## Calculated maximum atomic spin moment and maximum gap near the Fermi level of point defects in crystals that contain oxygen

This entry gives the calculated maximum atomic spin moment and maximum gap near the Fermi level for 11 point defects in crystals that contain oxygen, obtained with HSE06@PBE in GPAW 26.7.0. A separate method, PBEsol, supplies the relaxed crystal structures used here.

<table>
<tr><th>crystal</th><th>crystal structure</th><th>defect</th><th>max. spin moment of an atom (μB)</th><th>max. gap near the Fermi level (eV)</th></tr>
<tr><td>SiO2</td><td>Ima2</td><td>4.17% N</td><td>0.28</td><td>3.5</td></tr>
<tr><td>YTaO4</td><td>P2/c</td><td>As-doped, cell of 24 atoms</td><td>0.24</td><td>1.4</td></tr>
<tr><td>Al3InO6</td><td>R3</td><td>8.33% N</td><td>0.26</td><td>2.2</td></tr>
<tr><td>GeO2</td><td>P4_12_12</td><td>Sb-doped, cell of 24 atoms</td><td>0.18</td><td>2.2</td></tr>
<tr><td>ZrHfO4</td><td>P2_1</td><td>12.5% N</td><td>0.26</td><td>2.2</td></tr>
<tr><td>GeSnO4</td><td>Cmmm</td><td>P-doped, cell of 24 atoms</td><td>0.27</td><td>0.8</td></tr>
<tr><td>HfSi2SnO8</td><td>I-4m2</td><td>Sb-doped, cell of 36 atoms</td><td>0.19</td><td>1.8</td></tr>
<tr><td>SiGeO4</td><td>P2_1/c</td><td>Ag-doped, cell of 36 atoms</td><td>0.38</td><td>2.4</td></tr>
<tr><td>Al2H2SO3</td><td>–</td><td>Al vacancy (4-fold site), sheet, cell of 31 atoms</td><td>0.19</td><td>3.3</td></tr>
<tr><td>Ga2O3</td><td>C2/m</td><td>8.33% Hg</td><td>0.18</td><td>2.3</td></tr>
<tr><td>Zr3HfO8</td><td>Amm2</td><td>6.25% N</td><td>0.23</td><td>3.2</td></tr>
</table>

In these crystals, the maximum gap near the Fermi level does not follow the maximum atomic spin moment in any clear way. No crystal here exceeds SiO2 with 4.17% N in maximum gap near the Fermi level (3.5 eV), and none falls below P-doped GeSnO4 (0.8 eV).